Below are 10 crystals that contain indium with their band gaps. The values come from calculations with HSE06@PBE, run in GPAW. The crystal structures used here were relaxed beforehand with PBEsol. The mean atomic mass comes from the chemical formula, not from the calculations.

```
crystal      structure  mean atomic mass (u)  band gap (eV)
In6AsP5           P3m1                  76.6            1.0
Ga2In3N5            Cm                  55.4            1.1
GaInN2          Pmc2_1                  53.1            1.6
In2SeS2             Cc                  74.5            2.3
Na10In2Se7S         Pm                  52.2            2.4
Al7InN8           P3m1                  26.0            2.6
In2GeSnO7           Cm                  48.5            3.3
Al2InBN4            Pm                  29.5            3.5
RbInH4           I-4m2                  34.1            4.4
InPO4           P3_121                  35.0            5.0
```

The band gap and the mean atomic mass tend to run opposite. A larger band gap usually comes with a lower mean atomic mass. An exception is InPO4. It has a larger band gap than Al7InN8 (5.0 eV and 2.6 eV), yet a higher mean atomic mass (35.0 u and 26.0 u).